Computed mean nearest-neighbour distance and formation energy of selected crystals that contain platinum

The table below gives the mean nearest-neighbour distance and formation energy of 15 crystals that contain platinum. All values were calculated with PET-OMat-S in UPET.

```
crystal              mean nearest-neighbour distance (Å)  formation energy (eV/atom)
Ni4Pt3RuSi8 (Pm)                                  2.3446                      -0.553
PdPtSiGe (P2_1/m)                                 2.4665                      -0.547
Al3Pt (P6_3/mmc)                                  2.5515                      -0.525
Ni3Pt5Si3Ge (Pm)                                  2.3719                      -0.502
K2PtH4 (I4/mmm)                                   2.0023                      -0.429
Mn2Ni3Pt3 (Pmmm)                                  2.6050                      -0.280
NbCo2Pt (Heusler)                                 2.6085                      -0.161
Fe5Ni4Pt3 (Pm)                                    2.5689                      -0.143
AuPtGe2Sn6 (P1)                                   2.7721                      -0.133
Cu3Pt (I4/mmm)                                    2.6188                      -0.127
Fe3Ni4Pd3Pt2 (P2/m)                               2.5902                      -0.120
Co2Ni3Pt3 (Pmmm)                                  2.5735                      -0.072
PtRu2 (CdI2 type)                                 2.6391                       0.026
Ni2Pt3Ir5 (Cm)                                    2.6394                       0.047
PtRu (WC type)                                    2.7369                       0.114
```

On the whole, a larger mean nearest-neighbour distance goes together with a higher formation energy in this table. The tendency does not hold for PdPtSiGe and K2PtH4. With 2.4665 Å against 2.0023 Å, PdPtSiGe has the larger mean nearest-neighbour distance, but with -0.547 eV/atom against -0.429 eV/atom, its formation energy is lower.

A word of caution: some of the crystals listed here exist only on paper, and calculations of this kind do not show whether all of them can be made.